### Calculated effective hole mass, band gap, lattice parameter c and formation energy of crystals of space group Cm

The table below gathers 17 crystals of space group Cm and gives their effective hole mass, band gap, lattice parameter c and formation energy, all calculated with HSE06 in the unnamed plane-wave code.

```
crystal        hole mass (mₑ)  band gap (eV)  c (Å)  formation energy (eV/atom)
ZnHg3Se4                 0.10           0.34   7.40                     -0.4368
Al4In2Sb4AsP             0.17           0.38   7.46                     -0.2751
ZnAu2SnSe3S              0.17           0.50   7.26                     -0.3113
Al5Ga3Sb4As4             0.23           0.70   8.48                     -0.2094
ZnAg2SnSe3S              0.28           0.81   7.45                     -0.4640
CdCu2SnSe3S              0.42           0.82   6.99                     -0.5111
ZnHgSe2                  0.21           0.90   7.28                     -0.5735
CdCu2SnSeS3              0.33           1.08   6.82                     -0.5317
Al5Ga3As4P4              0.24           1.09   8.02                     -0.3594
Al2B4Sb2As3P             0.27           1.13   6.35                     -0.0111
ZnCd2HgSe4               0.27           1.13   7.39                     -0.6648
Cu2HgSiSe3S              0.33           1.15   6.73                     -0.4473
Cu2HgSiTeSeS2            0.72           1.18   6.75                     -0.4016
Cu2HgSiSeS3              0.42           1.46   6.55                     -0.4996
Zn3HgSe4                 0.31           1.47   7.12                     -0.7140
Mg2Cd2Te3S               0.38           1.97   7.73                     -0.8973
Zn3Be3TeSe5              0.34           2.89   6.78                     -0.7671
```

There is a general trend linking the two properties. Crystals whose effective hole mass is larger mostly have a band gap that is larger too. The trend does not always hold. CdCu2SnSe3S has a larger effective hole mass than Zn3HgSe4 (0.42 mₑ against 0.31 mₑ), yet its band gap is smaller: 0.82 eV compared with 1.47 eV. At one end of the range stands Cu2HgSiTeSeS2, whose effective hole mass of 0.72 mₑ is the largest here. At the other end is ZnHg3Se4, with 0.10 mₑ. The 3 crystals in the table that contain silicon have a mean effective hole mass of 0.49 mₑ, compared with 0.27 mₑ for the rest.